# Computed maximum shift of a host atom, defect formation energy and outward shift of the neighbours for caesium vacancies in crystals that contain bromine

The table lists the maximum shift of a host atom, defect formation energy and outward shift of the neighbours of 6 caesium vacancies in crystals that contain bromine. All values come from calculations with r2SCAN in VASP.

```
crystal	crystal structure	defect	max. shift of a host atom (Å)	defect formation energy (eV)	mean outward shift of neighbours (Å)
CsK3IBr3	Pm-3m	Cs vacancy, cell of 31 atoms	0.07	5.3	-0.03
Cs2BrCl	P4/mmm	Cs vacancy, cell of 31 atoms	0.24	5.1	0.12
Cs2ZrI3Br3	R3m	Cs vacancy (site 2 of 2), cell of 35 atoms	0.11	4.8	0.05
Cs2SnI5Br	I4mm	Cs vacancy, cell of 35 atoms	0.22	4.8	0.06
Cs2ScCoBr6	P-3m1	Cs vacancy, cell of 29 atoms	0.05	3.1	0.03
Cs2TaBr6	Fm-3m	Cs vacancy, cell of 35 atoms	0.04	2.7	0.01
```

The maximum shift of a host atom and the outward shift of the neighbours mostly rise together: a larger maximum shift of a host atom usually comes with a larger outward shift of the neighbours. Compared with the Cs vacancy in Cs2ScCoBr6, the Cs vacancy in CsK3IBr3 has a larger maximum shift of a host atom (0.07 Å against 0.05 Å) and still an outward shift of the neighbours that is smaller (-0.03 Å against 0.03 Å). The defects considered are neutral. Their energies take the pure elements as the reservoir for exchanged atoms.